**Crystals of space group P6_3/mmc and their degree of spin polarisation near the Fermi level and maximum atomic spin moment**

The table lists the degree of spin polarisation near the Fermi level and maximum atomic spin moment of 6 crystals of space group P6_3/mmc, as calculated with LDA in CP2K. Before the present calculations, all structures had been relaxed using PBEsol. The column of mean atomic mass is taken from the formulae and does not depend on the calculations.

```
crystal	mean atomic mass (u)	degree of spin polarisation (%)	max. spin moment of an atom (μB)
CrGe	62.31	58.66	2.282
Fe2Ge	61.44	40.12	2.478
Co3Si	51.22	62.12	0.989
MnNiSi	47.24	8.54	2.547
Fe2Si	46.59	44.28	2.235
MnInO3	43.55	22.75	3.752
```

Among the crystals listed, Co3Si has the highest degree of spin polarisation near the Fermi level, at 62.12 %, and MnNiSi the lowest, at 8.54 %. In most cases, the maximum atomic spin moment is smaller where the degree of spin polarisation near the Fermi level is higher. An exception is formed by CrGe and Fe2Si: CrGe has the higher degree of spin polarisation near the Fermi level (58.66 % against 44.28 %), yet its maximum atomic spin moment is larger (2.282 μB against 2.235 μB).